## Results: distance to the site's neighbours and substitution energy of nitrogen-doped crystals

The values of distance to the site's neighbours and substitution energy shown here for 20 nitrogen-doped crystals come from SevenNet-0 calculations carried out in SevenNet.

```
crystal    crystal structure                                                            defect  mean distance to neighbours (Å)  substitution energy (eV)
Hf4BC3                 Pm-3m                                         N-doped, cell of 32 atoms                           2.2982                    -3.808
TiC                rock salt                                         N-doped, cell of 54 atoms                           2.1808                    -2.025
TiSi4C5                  R3m                                         N-doped, cell of 40 atoms                           1.9121                    -1.551
Ge                   diamond                                         N-doped, cell of 32 atoms                           2.0640                     1.184
SrRu2O6                P-31m                                         N-doped, cell of 27 atoms                           1.7945                     2.615
InCu3O2                 R-3m                                         N-doped, cell of 24 atoms                           1.8537                     2.754
Al6O                    R-3m                                         N-doped, cell of 28 atoms                           1.7887                     2.967
IrO2                P4_2/mnm                                         N-doped, cell of 24 atoms                           1.9446                     2.988
SrCu2O3                 Cmmm                                         N-doped, cell of 36 atoms                           1.9033                     3.345
MgCu2O3                 Pmmn                                         N-doped, cell of 48 atoms                           2.0017                     3.429
CaCuO2                P4/mmm                                         N-doped, cell of 32 atoms                           1.8500                     3.814
MgZnO2                  C2/m                                         N-doped, cell of 32 atoms                           2.1255                     4.155
SnO2                  rutile  N-doped, +2% biaxial strain in the (001) plane, cell of 24 atoms                           2.1290                     4.441
HfTiO4                 I-4m2                                         N-doped, cell of 30 atoms                           1.9827                     4.698
Ga2O3                   C2/m                                         N-doped, cell of 30 atoms                           1.9382                     4.714
Ba2ZrTiO6              Fm-3m                                         N-doped, cell of 40 atoms                           2.0214                     4.921
Ca6PtO8                Fm-3m                                         N-doped, cell of 60 atoms                           2.3604                     4.930
Mg3ZnO4                 Pmm2                                         N-doped, cell of 32 atoms                           2.0663                     4.945
ZrHfGe2O8                I-4                                         N-doped, cell of 24 atoms                           1.8528                     4.964
Li3ClO                 Pm-3m                                         N-doped, cell of 40 atoms                           2.0354                     5.353
```

There is no clear trend linking the distance to the site's neighbours to the substitution energy in this set.